Point defects in crystals that contain tin, with calculated density of states near the Fermi level and change in volume per atom

Listed here are 10 point defects in crystals that contain tin together with their density of states near the Fermi level and change in volume per atom. The values were computed with PBEsol in SIESTA.

```
crystal     crystal structure    defect  DOS within 0.4 eV of the Fermi level (states/eV per atom)  change in volume (%)
Si3Sn                      Cm  11.1% Al                                                       0.10                  -1.2
Ge5Sn7                   Pmm2    10% As                                                       0.13                   0.7
Si2Ge3Sn2C               Pmm2  12.5% Ga                                                       0.17                  -1.7
Si2GeSn2                 Imm2    25% As                                                       0.18                   2.2
Si3Ge2Sn5                 R3m  6.67% Tl                                                       0.18                  -0.1
Au5Sn                     R32    20% Pd                                                       0.33                  -2.4
CuAuSn2                  P3m1  16.7% Pb                                                       0.33                   1.7
CuAu5Sn6                  R-3    20% Zn                                                       0.36                  -1.0
In2AuSn2                 Aea2    25% Zn                                                       0.43                  -0.2
Sn                   I4_1/amd  3.12% Al                                                       0.49                  -0.9
```

The change in volume per atom does not follow the density of states near the Fermi level in any evident way here. The change in volume per atom ranges from -2.4 % for Au5Sn with 20% Pd to 2.2 % for Si2GeSn2 with 25% As.